**Crystals that contain palladium and their calculated density of states near the Fermi level and volume per atom**

For 10 crystals that contain palladium the table gives density of states near the Fermi level and volume per atom. The numbers were calculated with RPBE, run in VASP. No calculation is needed for the mean atomic mass, since the formula fixes it.

```
crystal     structure  DOS within 0.2 eV of the Fermi level (states/eV per atom)  mean atomic mass (u)  volume per atom (Å³)
Fe2Co3Pd3       P-4m2                                                       0.78                 75.97                  13.3
TiPdRuSi6        P3m1                                                       0.48                 47.10                  16.2
CuPdSn2          Pnnm                                                       0.38                101.85                  20.5
Ni2PdSi4Ge         Pm                                                       0.38                 51.10                  15.4
PdIrRuSi6        P3m1                                                       0.38                 63.14                  15.9
AlPd        CsCl type                                                       0.32                 66.70                  14.9
Ni2PdPtSi4         Pm                                                       0.31                 66.40                  14.0
Pd2SiGe        Pmn2_1                                                       0.31                 78.39                  16.1
NiPdRuSi6        P3m1                                                       0.28                 48.30                  15.2
Ni2PdIrSi4         Pm                                                       0.26                 66.05                  13.8
```

- Fe2Co3Pd3 has the highest density of states near the Fermi level in the table, 0.78 states/eV per atom, while Ni2PdIrSi4 has the lowest, 0.26 states/eV per atom.
- In this table, volume per atom and density of states near the Fermi level show no clear relation.
- For the 7 crystals that contain silicon, the mean density of states near the Fermi level comes to 0.34 states/eV per atom. The others average 0.49 states/eV per atom.

RPBE usually gives volumes slightly larger than measured, so densities come out slightly too low. One limit of these calculations is that they do not show whether the crystals can be made. Some of them are purely on paper.